## Computed lattice parameter a and density across crystals of space group P4/nmm that contain silicon

For 6 crystals of space group P4/nmm that contain silicon, the lattice parameter a and density were calculated with r2SCAN+rVV10 using VASP, and the results are collected in the following table. No calculation is needed for the mean atomic mass, which is given by the formula.

| crystal | mean atomic mass (u) | a (Å) | density (g/cm³) |
|---|---|---|---|
| HfSiTe | 111.4 | 3.65 | 8.360 |
| HfSiSe | 95.2 | 3.59 | 8.802 |
| SiSnTe | 91.5 | 3.74 | 6.115 |
| ZrSiTe | 82.3 | 3.67 | 6.039 |
| HfSiS | 79.5 | 3.52 | 8.034 |
| NaAlSi | 26.0 | 4.09 | 2.130 |

NaAlSi has the largest lattice parameter a in the table, 4.09 Å, and HfSiS the smallest lattice parameter a, 3.52 Å. In most cases, a crystal with a higher density has a smaller lattice parameter a. Against this trend, HfSiTe has a higher density than HfSiS (8.360 g/cm³ and 8.034 g/cm³), but a lattice parameter a that is larger, 3.65 Å as opposed to 3.52 Å. Replacing one element by the next one down its group, as in HfSiS 3.52 Å, HfSiSe 3.59 Å, HfSiTe 3.65 Å, raises the lattice parameter a at each step.